Crystals of space group P-6 and their density, formation energy and volume per atom

In this section we compare 8 crystals of space group P-6. With PET-MAD-S 1.6 in UPET 0.3.1, we calculate their density, formation energy and volume per atom, which the table lists.

| crystal | density (g/cm³) | formation energy (eV/atom) | volume per atom (Å³) |
|---|---|---|---|
| Ca3Ag3AsP2 | 5.25 | −0.8840 | 20.405 |
| Ca3Hg3As2P | 7.10 | −0.6812 | 23.474 |
| SrHfZn6Ge3 | 7.44 | −0.2739 | 17.772 |
| Zr3V2Ru3Si | 7.90 | −0.4346 | 16.517 |
| TaVN2 | 10.27 | −1.2563 | 10.511 |
| TaRuN2 | 11.70 | −0.4424 | 11.000 |
| Pt6Si2Ge | 16.09 | −0.5505 | 14.899 |
| GaPt6SiGe | 16.40 | −0.5283 | 15.088 |

The formation energy ranges from −1.2563 eV/atom for TaVN2 up to −0.2739 eV/atom for SrHfZn6Ge3. For this set of crystals, knowing the formation energy tells us little about the density. Taking the 3 crystals that contain germanium as one group, we obtain a mean formation energy of −0.4509 eV/atom. The other crystals give −0.7397 eV/atom.

Whether all of these crystals can be made is a question these calculations do not answer, and some of them exist only on paper.